Films that contain manganese: calculated net spin moment per atom and surface energy

This table holds calculated values, not measured ones: the net spin moment per atom and surface energy of 12 films that contain manganese, obtained with PBEsol in VASP.

```
crystal       crystal structure    film  net moment per atom (μB)  surface energy (J/m²)
Mn2CoO3(001)               Immm  17.8 Å                      1.92                  1.460
MnCoAs(100)                Pmm2  12.4 Å                      0.99                  1.593
LiMnPO4(100)                I-4   7.2 Å                      0.71                  0.627
MnAu4(110)                 I4/m  13.6 Å                      0.85                  1.423
NaMnP(100)               P4/nmm   9.3 Å                      0.61                  1.142
MnRh(110)             CsCl type   6.3 Å                      2.00                  2.255
V2MnCo(110)              P4/mmm   6.1 Å                      0.06                  2.773
MnPt(110)                P4/mmm  10.1 Å                      2.20                  2.074
MnFeP2(010)              Pmn2_1  15.5 Å                      0.39                  2.945
K2MnF4(001)              I4/mmm  13.1 Å                      0.71                  0.227
Mn2GaB(010)              Pmn2_1  19.4 Å                      1.01                  1.746
MnCu2Sn(001)               Cmcm   6.5 Å                      0.96                  1.198
```

The highest surface energy in the table belongs to MnFeP2(010), at 2.945 J/m², and the lowest to K2MnF4(001), at 0.227 J/m². As far as this table goes, the surface energy does not follow the net spin moment per atom in any recognisable way.